### Mean nearest-neighbour distance, band gap and density of crystals of two elements

Below are mean nearest-neighbour distance, band gap and density of 10 crystals of two elements. The values come from rVV10 calculations run in the unnamed plane-wave code. Unlike the other columns, mean atomic mass is fixed by the formula.

```
crystal            mean atomic mass (u)  mean nearest-neighbour distance (Å)  band gap (eV)  density (g/cm³)
WTe2 (CdI2 type)                  146.3                                 2.78           0.00            9.074
PbBr2 (CdI2 type)                 122.3                                 3.08           2.14            5.739
PbO (Pmn2_1)                      111.6                                 2.28           1.64            9.503
NbTe (P-3m1)                      110.3                                 2.83           0.00            7.740
TeSe (P2)                         103.3                                 2.63           0.00            5.491
GaSe (P6_3/mmc)                    74.3                                 2.50           0.37            4.795
TiSe2 (P-3m1)                      68.6                                 2.58           0.00            5.078
SnS2 (Ibam)                        60.9                                 2.46           1.58            3.470
GeS2 (P4_2/nmc)                    45.6                                 2.28           0.75            3.329
TiS2 (CdI2 type)                   37.3                                 2.44           0.00            3.173
```

SnS2 and TiS2 have nearly the same mean nearest-neighbour distance (2.46 Å, 2.44 Å) but clearly different band gap (1.58 eV, 0.00 eV). Sorting by mean nearest-neighbour distance gives no recognisable pattern in band gap. The 3 crystals that contain tellurium have a mean band gap of 0.00 eV. The others average 0.93 eV.